Each row is one of 10 crystals of space group Amm2. The columns give the density, mean nearest-neighbour distance and formation energy. These are calculated values, obtained with MACE-MPA-0+D3(BJ) in MACE 0.3.16.

```
crystal	density (g/cm³)	mean nearest-neighbour distance (Å)	formation energy (eV/atom)
BaSn2PbO6	7.93	2.18	-2.0441
SrZr2PbO6	6.57	2.17	-3.0650
KYHf2O6	7.00	2.14	-3.4457
AlB5P2N4	2.42	1.54	-0.4163
MgSiAs2O8	3.97	1.74	-1.8445
Mg3CdO4	3.82	1.99	-2.3631
MgSiSb2O8	4.69	1.85	-1.7848
MgSiP2O8	3.28	1.59	-2.5037
ZrHf2Pb3O9	9.23	2.12	-2.7378
Zr3SiO8	5.40	1.93	-3.2121
```

As a rule of thumb, a higher density comes with a larger mean nearest-neighbour distance in this table. Some crystals do not follow it. MgSiSb2O8 is an exception. Its density is higher than that of Mg3CdO4 (4.69 g/cm³ against 3.82 g/cm³). Yet its mean nearest-neighbour distance is smaller: 1.85 Å against 1.99 Å. The largest mean nearest-neighbour distance belongs to BaSn2PbO6 (2.18 Å). The smallest mean nearest-neighbour distance belongs to AlB5P2N4 (1.54 Å).